The table lists the formation energy, volume per atom and density of 11 crystals that contain gold, calculated with TPSS in VASP.

| crystal | structure | formation energy (eV/atom) | volume per atom (Å³) | density (g/cm³) |
|---|---|---|---|---|
| InAg2Au | P3m1 | -0.01 | 18.6 | 11.787 |
| CdAu3 | Fm-3m | -0.10 | 18.1 | 16.122 |
| In4Au3Sn2 | P3m1 | -0.16 | 24.5 | 9.693 |
| AuW3 | Fm-3m | 0.56 | 16.4 | 18.970 |
| Au3Pb | Fm-3m | 0.04 | 20.1 | 16.485 |
| In4Au3Sn2 | P-3m1 | -0.16 | 24.6 | 9.667 |
| BaAu2 | P6/mmm | -0.65 | 27.9 | 10.536 |
| InAu3 | Fm-3m | -0.10 | 18.4 | 15.887 |
| InAg4Au2Sn | P3m1 | 0.02 | 18.9 | 11.606 |
| TiAlAu | P6_3/mmc | -0.49 | 16.2 | 9.288 |
| VAu3 | Cu3Au type | 0.10 | 17.0 | 15.631 |

Across the table, formation energy and density largely rise together. The trend does not hold for InAg4Au2Sn compared with CdAu3. With a formation energy of 0.02 eV/atom against -0.10 eV/atom, InAg4Au2Sn still has the lower density, 11.606 g/cm³ against 16.122 g/cm³.